This table holds calculated Young's modulus, Poisson's ratio, longitudinal speed of sound and band gap for 6 crystals that contain tellurium. The method was PBEsol, run in VASP.

```
crystal    structure  Young's modulus (GPa)  Poisson's ratio  longitudinal speed of sound (km/s)  band gap (eV)
Be6Te5S           Cm                  107.0            0.224                               5.029          1.699
Mg6Te5Se        C2/m                   84.4            0.230                               4.510          0.507
LaTe       CsCl type                   89.3            0.274                               3.841          0.000
Li3NbTe3S        R3m                   11.8            0.294                               2.139          1.433
ZnSnTe2       P4/mmm                   56.6            0.321                               3.471          0.000
InAuTe      P6_3/mmc                   28.3            0.379                               2.398          0.000
```

Crystals with a higher Poisson's ratio mostly have a smaller band gap. Check Li3NbTe3S and Mg6Te5Se for yourself. Li3NbTe3S has the higher Poisson's ratio (0.294, against 0.230 for Mg6Te5Se), yet its band gap (1.433 eV) is larger than that of Mg6Te5Se (0.507 eV).